Below are 11 point defects in crystals that contain silicon. For each, the density of states near the Fermi level and outward shift of the neighbours are given. The values come from PBEsol calculations in Quantum ESPRESSO 7.5.

| crystal | crystal structure | defect | DOS within 0.4 eV of the Fermi level (states/eV per atom) | mean outward shift of neighbours (Å) |
|---|---|---|---|---|
| Si7C | P-4m2 | Si-on-C antisite, cell of 32 atoms | 0.09 | 0.294 |
| Zr3Cu4Si2 | P-62m | Si vacancy, cell of 26 atoms | 0.53 | 0.062 |
| HfTiSi4 | Amm2 | Ti-on-Si antisite (site 3 of 4), cell of 30 atoms | 0.38 | 0.044 |
| TaWMo2Si8 | Pmmm | Ta-on-Si antisite (next to 4 Mo, 5 Si and 1 Ta), cell of 24 atoms | 0.25 | 0.039 |
| CoNiSi4 | P4/mmm | Ni-on-Si antisite, cell of 24 atoms | 0.36 | -0.010 |
| TiSi | Cmmm | Si vacancy, +0.8% biaxial strain in the (010) plane, cell of 31 atoms | 0.67 | -0.016 |
| NbW2Si5Ge | Cm | Si vacancy (site 5 of 5), cell of 26 atoms | 0.36 | -0.023 |
| Ti5Si3 | P6_3/mcm | Ti vacancy (8-fold site), cell of 31 atoms | 0.73 | -0.068 |
| Si3Ge | R-3m | Si-on-Ge antisite, cell of 32 atoms | 0.47 | -0.079 |
| NbReSi | P-62m | Re vacancy, cell of 26 atoms | 0.48 | -0.178 |
| Si3Ge3C2 | P3m1 | C vacancy (next to 1 Ge and 3 Si), cell of 31 atoms | 0.19 | -0.273 |

The Ti vacancy in Ti5Si3 has the highest density of states near the Fermi level in the table, 0.73 states/eV per atom. The Si-on-C antisite in Si7C has the lowest density of states near the Fermi level, 0.09 states/eV per atom. In this table the density of states near the Fermi level and the outward shift of the neighbours show no clear relation. Crystals that contain titanium: 3 entries, mean density of states near the Fermi level 0.59 states/eV per atom. All others: mean density of states near the Fermi level 0.34 states/eV per atom.